Here are 6 crystals of space group R-3m that contain nitrogen. For each one the table gives the basal-plane Drude plasma energy, electron mean free path at 300 K, c-axis product of resistivity and mean free path and minimum optical phonon frequency. These are calculated values, from PBEsol runs in the unnamed code.

```
crystal  basal-plane Drude plasma energy (eV)  electron mean free path at 300 K (nm)  c-axis product of resistivity and mean free path (×10⁻¹⁶ Ω m²)  min. optical phonon at Γ (cm⁻¹)
YZrN2                                     6.1                                     10                                                           10.99                              162
Ti3N2                                     2.3                                      5                                                           18.78                              140
Al2PN                                     6.2                                      6                                                           19.50                              219
Zr2CN                                     6.5                                      9                                                           10.39                              173
LaZrN2                                    5.5                                      8                                                           12.82                              123
ScZrN2                                    6.6                                      9                                                           10.30                              205
```

On the whole, a crystal with a higher basal-plane Drude plasma energy also has a higher minimum optical phonon frequency. This is a tendency, not a law. Zr2CN and Al2PN break the pattern. With 6.5 eV against 6.2 eV, Zr2CN has the higher basal-plane Drude plasma energy. Its minimum optical phonon frequency of 173 cm⁻¹ is lower than the 219 cm⁻¹ of Al2PN. Al2PN has the highest minimum optical phonon frequency in the table, at 219 cm⁻¹. LaZrN2 has the lowest minimum optical phonon frequency, at 123 cm⁻¹. A near match in basal-plane Drude plasma energy (6.1 eV for YZrN2, 6.2 eV for Al2PN) does not mean a near match in minimum optical phonon frequency. Here it is 162 cm⁻¹ against 219 cm⁻¹. Down one group of the periodic table the minimum optical phonon frequency falls step by step: ScZrN2 205 cm⁻¹, YZrN2 162 cm⁻¹, LaZrN2 123 cm⁻¹.